Calculated with optB88-vdW in SIESTA 5.4.2, the volume per atom and density of states near the Fermi level of 8 crystals of space group P3m1 are collected in the table below.

| crystal | volume per atom (Å³) | DOS within 0.2 eV of the Fermi level (states/eV per atom) |
|---|---|---|
| V4CN3 | 11.0 | 0.770 |
| NbCrSe2S2 | 19.8 | 0.599 |
| TaCrSe2S2 | 19.8 | 0.552 |
| VCrSe2S2 | 18.8 | 0.262 |
| SnC | 17.6 | 0.230 |
| GeSn4C3 | 20.0 | 0.206 |
| Zr3Te2Se4 | 27.9 | 0.164 |
| Si3Ge4C | 19.9 | 0.079 |

Among these crystals, Zr3Te2Se4 has the largest volume per atom, at 27.9 Å³, while V4CN3 has the smallest, at 11.0 Å³. Taken over the whole table, a smaller volume per atom is mostly found together with a higher density of states near the Fermi level.

The tendency does not hold for NbCrSe2S2 and SnC. Of the two, NbCrSe2S2 has the higher density of states near the Fermi level (0.599 states/eV per atom against 0.230 states/eV per atom), while its volume per atom is larger: 19.8 Å³ against 17.6 Å³. On average, the volume per atom is 21.6 Å³ for the 4 crystals that contain selenium and 17.1 Å³ for the rest. Whether every one of these crystals can actually be made is not something these calculations can show. Some of them exist only on paper.